## Table of Fermi velocity and density of states near the Fermi level for crystals of two elements

This table holds calculated Fermi velocity and density of states near the Fermi level for 12 crystals of two elements. I ran the calculations in FLEUR MaX-R8.1 at the WC level. All calculations start from structures that I relaxed earlier with PBEsol. The column with the mean atomic mass is taken from the formula, not from the calculations.

```json
[
  {"crystal": "CaSi2", "structure": "R-3m", "mean Fermi velocity (×10⁵ m/s)": 4.07, "mean atomic mass (u)": 32, "DOS within 0.2 eV of the Fermi level (states/eV per atom)": 0.25},
  {"crystal": "Al3Ni", "structure": "R-3m", "mean Fermi velocity (×10⁵ m/s)": 7.12, "mean atomic mass (u)": 35, "DOS within 0.2 eV of the Fermi level (states/eV per atom)": 0.28},
  {"crystal": "MnFe3", "structure": "P-6m2", "mean Fermi velocity (×10⁵ m/s)": 3.22, "mean atomic mass (u)": 56, "DOS within 0.2 eV of the Fermi level (states/eV per atom)": 1.19},
  {"crystal": "Zn3Ni", "structure": "P4/mmm", "mean Fermi velocity (×10⁵ m/s)": 6.63, "mean atomic mass (u)": 64, "DOS within 0.2 eV of the Fermi level (states/eV per atom)": 0.36},
  {"crystal": "AlAg", "structure": "R-3m", "mean Fermi velocity (×10⁵ m/s)": 9.40, "mean atomic mass (u)": 67, "DOS within 0.2 eV of the Fermi level (states/eV per atom)": 0.35},
  {"crystal": "WS3", "structure": "ReO3 type", "mean Fermi velocity (×10⁵ m/s)": 5.26, "mean atomic mass (u)": 70, "DOS within 0.2 eV of the Fermi level (states/eV per atom)": 0.65},
  {"crystal": "GaRu", "structure": "CsCl type", "mean Fermi velocity (×10⁵ m/s)": 4.80, "mean atomic mass (u)": 85, "DOS within 0.2 eV of the Fermi level (states/eV per atom)": 0.89},
  {"crystal": "ZnAg", "structure": "P4/mmm", "mean Fermi velocity (×10⁵ m/s)": 14.33, "mean atomic mass (u)": 87, "DOS within 0.2 eV of the Fermi level (states/eV per atom)": 0.24},
  {"crystal": "NbMo", "structure": "R-3m", "mean Fermi velocity (×10⁵ m/s)": 6.05, "mean atomic mass (u)": 94, "DOS within 0.2 eV of the Fermi level (states/eV per atom)": 0.86},
  {"crystal": "NaPb", "structure": "P4/mmm", "mean Fermi velocity (×10⁵ m/s)": 10.65, "mean atomic mass (u)": 115, "DOS within 0.2 eV of the Fermi level (states/eV per atom)": 0.44},
  {"crystal": "NiW2", "structure": "fluorite", "mean Fermi velocity (×10⁵ m/s)": 3.94, "mean atomic mass (u)": 142, "DOS within 0.2 eV of the Fermi level (states/eV per atom)": 1.21},
  {"crystal": "PtRh", "structure": "R-3m", "mean Fermi velocity (×10⁵ m/s)": 4.37, "mean atomic mass (u)": 149, "DOS within 0.2 eV of the Fermi level (states/eV per atom)": 1.68}
]
```

Where the density of states near the Fermi level is higher, the Fermi velocity tends to be lower. I note NbMo and CaSi2 as one departure from the rule. The density of states near the Fermi level of NbMo (0.86 states/eV per atom) is higher than that of CaSi2 (0.25 states/eV per atom), and still its Fermi velocity, 6.05 ×10⁵ m/s, is higher than 4.07 ×10⁵ m/s.

Compared with Al3Ni, NaPb is also out of line. Its density of states near the Fermi level is higher (0.44 states/eV per atom against 0.28 states/eV per atom), whereas its Fermi velocity is higher (10.65 ×10⁵ m/s against 7.12 ×10⁵ m/s). Of the crystals listed, PtRh has the highest density of states near the Fermi level (1.68 states/eV per atom) and ZnAg the lowest density of states near the Fermi level (0.24 states/eV per atom).